### Calculated volume per atom and density of crystals that contain nitrogen

Consider the following 9 crystals that contain nitrogen. Their volume per atom and density were calculated using VASP 6.6.1 at the PBE level, and the results are given in the table. The mean atomic mass is simply worked out from the formula, and so stands apart from the calculated values. One should expect PBE to overestimate volumes slightly compared with measurement, and hence to give densities slightly too low.

```
crystal           volume per atom (Å³)  density (g/cm³)  mean atomic mass (u)
MgSiN (P-6m2)                     14.5             2.53                 22.13
Si3N2 (P-1)                       13.5             2.77                 22.45
Si3N2 (Pm-3m)                     13.3             2.80                 22.45
Al3N (Aem2)                       14.8             2.67                 23.74
Sc2AlN3 (P4/mmm)                  10.2             4.32                 26.49
AlGa5N6 (P-3m1)                    9.5             6.68                 38.30
Zn2GeN3 (P-3m1)                   10.0             6.79                 40.90
Zr3AlN4 (I4/mmm)                  11.5             6.46                 44.59
MgGe5N (Amm2)                     18.5             5.15                 57.35
```

Looking down the volume per atom column, the values run from 9.5 Å³ for AlGa5N6 up to 18.5 Å³ for MgGe5N. Crystals with a larger volume per atom tend, on the whole, to have a lower density.

This does not hold for every pair. Although the volume per atom of MgGe5N (18.5 Å³) is larger than that of Si3N2 (P-1) (13.5 Å³), the density of MgGe5N is higher: 5.15 g/cm³ against 2.77 g/cm³. The greater density of MgGe5N compared with Si3N2 (P-1), despite its larger volume per atom, comes from its heavier atoms. The mean atomic mass is 57.35 u for MgGe5N and 22.45 u for Si3N2 (P-1), and density is mean atomic mass over volume per atom, so nothing more is needed to explain it.